This table holds calculated maximum atomic spin moment and gap between filled and empty levels for 11 point defects in crystals that contain bismuth. The calculations used r2SCAN as implemented in VASP.

| crystal | crystal structure | defect | max. spin moment of an atom (μB) | gap between filled and empty levels (eV) |
|---|---|---|---|---|
| Mg2BiAsO6 | Cmcm | 4.17% P | 0.3 | 1.24 |
| AlBiO3 | R3c | Ti-doped, cell of 40 atoms | 0.9 | 0.90 |
| ScAl2BiO6 | R3 | Sn-doped, cell of 40 atoms | 0.4 | 0.71 |
| Bi2SeO2 | I4/mmm | 6.25% Ru | 3.5 | 0.46 |
| ScFeBi2O6 | R3 | 16.7% Cl | 3.6 | 0.43 |
| NaTi2BiO6 | R3 | Bi-on-Ti antisite (6-fold site), cell of 40 atoms | 0.2 | 0.25 |
| SrBi2O6 | P-31m | Sr-on-Bi antisite, cell of 27 atoms | 0.4 | 0.23 |
| AlFeBi2O6 | R3 | Sn-doped, cell of 40 atoms | 4.1 | 0.14 |
| InBi2SbTe4S2 | – | Bi-on-Te antisite (site 4 of 4), sheet, cell of 20 atoms | 0.3 | 0.13 |
| BiVO4 | I4_1/a | W-doped, cell of 24 atoms | 0.4 | 0.00 |
| Al4Bi2O9 | Pbam | Bi vacancy, cell of 29 atoms | 0.5 | 0.00 |

Across these crystals, the gap between filled and empty levels does not follow the maximum atomic spin moment in any clear way.